Calculations with PET-OMat-S in UPET provided the Poisson's ratio, elastic constant C33 and volume per atom of the 9 crystals of space group P31m collected in the following table.

\begin{tabular}{lrrr}
\hline
crystal & Poisson's ratio & C33 (GPa) & volume per atom (Å³) \\
\hline
AlGa5Sb6 & 0.24 & 94.18 & 30.074 \\
AlGa2In3As6 & 0.26 & 112.61 & 26.650 \\
Mg5CdTe5Se & 0.34 & 59.75 & 33.503 \\
ScIn5N6 & 0.31 & 193.24 & 15.846 \\
Sc5AlN6 & 0.30 & 253.42 & 13.057 \\
Al3GaB2Sb6 & 0.26 & 127.22 & 25.975 \\
Al3Ga3As2PN3 & 0.28 & 220.42 & 16.677 \\
AlGa2In3P6 & 0.26 & 146.32 & 23.596 \\
Zn6Te3SeS2 & 0.31 & 102.71 & 25.386 \\
\hline
\end{tabular}

Of all the entries, Mg5CdTe5Se shows the highest Poisson's ratio (0.34), while AlGa5Sb6 shows the lowest Poisson's ratio (0.24). The values given here reveal no systematic dependence of the volume per atom on the Poisson's ratio.